Crystals that contain silicon: effective hole mass and mean nearest-neighbour distance

The table lists 10 crystals that contain silicon. For each one it gives the effective hole mass and mean nearest-neighbour distance. All values were calculated with r2SCAN in VASP 6.6.1.

```
crystal     structure  hole mass (mₑ)  mean nearest-neighbour distance (Å)
Si2Sn3             Cm             0.1                                2.571
HgSiH2O4       Pmc2_1             1.6                                1.414
Mg2SiGeN4          Pc             1.7                                1.838
Cu2HgSiTe4       Aem2             0.1                                2.595
Si18GeSn           Cm             0.2                                2.362
Si11Ge5            Pm             0.2                                2.367
SiGeO4         C222_1             2.6                                1.641
SiGe4SnC6          Cm             0.4                                1.956
ZrHfSi2O8          P2             1.5                                1.808
Na3SiH7        P4/mbm             2.8                                1.881
```

As a rule, a larger effective hole mass comes with a smaller mean nearest-neighbour distance. There may be exceptions. Not all crystals follow it. Na3SiH7 has a larger effective hole mass than HgSiH2O4, 2.8 mₑ versus 1.6 mₑ. Its mean nearest-neighbour distance, however, is larger: 1.881 Å versus 1.414 Å. Split the table into two groups. The 3 crystals that contain tin have a mean effective hole mass of 0.2 mₑ. The rest have a mean of 1.5 mₑ.